## Band gaps for a set of crystals of space group Cm

In the table below are the band gaps of 9 crystals of space group Cm. These values were not taken from elsewhere but calculated by us with PBE in Quantum ESPRESSO. Before these calculations, the crystal structures had been relaxed with PBEsol. Unlike the other columns, the mean atomic mass was not calculated but taken from the formula of each crystal.

```
crystal     mean atomic mass (u)  band gap (eV)
MgPb3Se2S2                 108.5           0.60
RuTeS                       86.9           0.00
WMoN2                       77.0           0.00
W3Mo5N8                     71.5           0.00
Ge2SeS                      64.1           0.26
Zn3CdSeS3                   60.5           1.40
LaY3O6                      50.2           4.11
TiNbCN                      41.7           0.00
Y2Sc3AlN6                   35.3           0.21
```

The 4 crystals that contain nitrogen have a mean band gap of 0.05 eV, against 1.27 eV for the remaining ones. We see no clear relation between the band gap and the mean atomic mass in this table.